Longitudinal speed of sound, elastic constant C33 and minimum optical phonon frequency of crystals that contain carbon, calculated values

Here are the longitudinal speed of sound, elastic constant C33 and minimum optical phonon frequency of 9 crystals that contain carbon. None of these values is taken from experiment: each comes from my own PET-OMat-S calculation in UPET.

| crystal | structure | longitudinal speed of sound (km/s) | C33 (GPa) | min. optical phonon at Γ (cm⁻¹) |
|---|---|---|---|---|
| Ti2NbC2N | I4mm | 9.034 | 519 | 191.8 |
| ZrTi2CN2 | I4mm | 8.862 | 436 | 187.6 |
| Ge3C | P-4m2 | 5.353 | 139 | 111.1 |
| Hf2NbMoC4 | R3m | 6.879 | 476 | 99.4 |
| Hf2ZnC | P6_3/mmc | 4.434 | 189 | 35.6 |
| ScZrInC | P-6m2 | 5.239 | 138 | 51.5 |
| TiCrSiC | R3m | 6.448 | 269 | 145.6 |
| Si2SnC3 | P6_3mc | 8.464 | 417 | 72.4 |
| VGaGeC | R3m | 4.889 | 177 | 74.5 |

In most cases, the crystal with the higher minimum optical phonon frequency also has the higher longitudinal speed of sound. The tendency does not hold for Ge3C and Si2SnC3: although the minimum optical phonon frequency of Ge3C (111.1 cm⁻¹) is higher than that of Si2SnC3 (72.4 cm⁻¹), the longitudinal speed of sound of Ge3C (5.353 km/s) is lower than that of Si2SnC3 (8.464 km/s). I find the highest minimum optical phonon frequency for Ti2NbC2N (191.8 cm⁻¹) and the lowest for Hf2ZnC (35.6 cm⁻¹). The mean minimum optical phonon frequency is 175.0 cm⁻¹ among the 3 crystals that contain titanium and 74.1 cm⁻¹ among the others.